Using VASP 6.6.1 at the PBEsol level, we calculated the density of states near the Fermi level, density, mean nearest-neighbour distance and formation energy of 12 crystals that contain tin. The results are tabulated below.

| crystal | structure | DOS within 0.2 eV of the Fermi level (states/eV per atom) | density (g/cm³) | mean nearest-neighbour distance (Å) | formation energy (eV/atom) |
|---|---|---|---|---|---|
| Ni2CuAg3Sn2 | P-4m2 | 0.4 | 10.008 | 2.7062 | 0.00 |
| CoCu2AuSn4 | P2/m | 0.5 | 9.490 | 2.6088 | -0.10 |
| Cu2AgSn2 | P3m1 | 0.3 | 8.631 | 2.6332 | 0.04 |
| Cd3Ag3Sn2 | Pmm2 | 0.3 | 9.025 | 2.9016 | 0.02 |
| Ge4Sn2Pb3C | Imm2 | 0.2 | 7.045 | 2.5754 | 0.49 |
| NiSnSb2 | R3m | 0.6 | 6.333 | 2.5408 | 0.11 |
| In3Sn | Pmmn | 0.5 | 7.437 | 3.2543 | 0.01 |
| Y2AlSi2Sn | C2/m | 0.4 | 5.119 | 2.7712 | -0.60 |
| Cu5AgSn2 | Pmm2 | 0.2 | 9.412 | 2.6378 | 0.00 |
| Ni2SnBi | P-6m2 | 0.5 | 10.431 | 2.5615 | -0.18 |
| In2Ag2Au3Sn3 | Pm | 0.4 | 10.513 | 2.8438 | -0.06 |
| TiTaSn2O6 | Fm-3m | 0.3 | 7.463 | 2.1437 | -2.21 |

There is no obvious connection between the mean nearest-neighbour distance and the density of these crystals. In terms of mean nearest-neighbour distance, the extremes are In3Sn (3.2543 Å) and TiTaSn2O6 (2.1437 Å). A near-identical mean nearest-neighbour distance, 2.6088 Å for CoCu2AuSn4 and 2.5754 Å for Ge4Sn2Pb3C, does not bring a similar density. The values are 9.490 g/cm³ and 7.045 g/cm³.